Table of band gaps for crystals that contain oxygen

We ran DSH calculations in VASP 6.6.1 for 13 crystals that contain oxygen and report their band gaps in the following table. We did not relax the structures with the same method: that step was done with HSE06. The mean atomic mass is not a result of the calculations. It follows directly from the formula.

| crystal | structure | mean atomic mass (u) | band gap (eV) |
|---|---|---|---|
| Li6PIO5 | F-43m | 22 | 8.47 |
| TiSiO4 | F-43m | 23 | 9.18 |
| Ca2ZrO4 | I4/mmm | 34 | 5.92 |
| LaYAl2O6 | P4/mmm | 38 | 5.52 |
| Sr2TiO4 | I4/mmm | 41 | 4.75 |
| ZrO2 | P4_2/nmc | 41 | 6.57 |
| LaAlCu2O4 | C2/m | 45 | 3.23 |
| LiTaNbAgO6 | R3 | 48 | 4.77 |
| Sr4Cu4Se2SOF4 | I4mm | 55 | 2.71 |
| Ba2ZrO4 | I4/mmm | 61 | 5.85 |
| LaAlAu2O4 | C2/m | 78 | 2.65 |
| ZrPb2O4 | I4/mmm | 81 | 3.11 |
| SrPbO2 | P-3m1 | 82 | 2.11 |

- In most cases, the crystal with the larger band gap has the lower mean atomic mass.
- An example that does not fit is Ba2ZrO4, whose band gap (5.85 eV) is larger than that of Sr2TiO4 (4.75 eV), although its mean atomic mass (61 u) is higher than that of Sr2TiO4 (41 u).
- If we take only the 3 crystals that contain strontium, the mean band gap is 3.19 eV, compared with 5.53 eV for the remaining ones.
- Although the band gap of Ca2ZrO4 (5.92 eV) is close to that of Ba2ZrO4 (5.85 eV), their mean atomic mass differs clearly, 34 u for Ca2ZrO4 and 61 u for Ba2ZrO4.